### Crystals that contain iron and their calculated bulk modulus, density and Young's modulus

The following table covers 12 crystals that contain iron. Their bulk modulus, density and Young's modulus are not measured values but results of MACE-MPA-0 calculations that I carried out with MACE 0.3.16.

```
crystal,structure,bulk modulus (GPa),density (g/cm³),Young's modulus (GPa)
NbFeO4,Cmmm,197.06,5.1,225.03
Ga2FeTe4,P-42m,33.98,5.4,45.53
La4MnFe3Si4,P-4m2,49.32,6.2,69.87
LiFe6SiGe3,R3m,119.07,7.0,130.84
FePdB2,Imma,198.85,8.3,149.55
Zn2Fe3Ni5,P4/mmm,162.34,8.3,183.31
Fe3CoNi3,Imm2,169.89,8.4,180.44
MnFeCo2Ni4,P-4m2,185.26,8.5,249.29
FeNi6Sn,P4/mmm,187.35,9.1,226.77
MnFeNi3Pd3,Amm2,166.32,9.5,196.37
CrFeRh2,Pmmm,180.68,9.8,245.49
V2FeW,Heusler,267.65,10.6,232.01
```

A higher Young's modulus usually goes together with a higher density in this table. NbFeO4 does not fit this tendency: its Young's modulus is higher than that of FePdB2 (225.03 GPa against 149.55 GPa), yet its density is lower (5.1 g/cm³ against 8.3 g/cm³). A similar Young's modulus need not mean a similar density. NbFeO4 and FeNi6Sn have Young's moduli of 225.03 GPa and 226.77 GPa, but densities of 5.1 g/cm³ and 9.1 g/cm³. Among these crystals, the density reaches its maximum of 10.6 g/cm³ for V2FeW and its minimum of 5.1 g/cm³ for NbFeO4.

Such calculations cannot establish that all of these crystals can be made. Some of them have only been described on paper.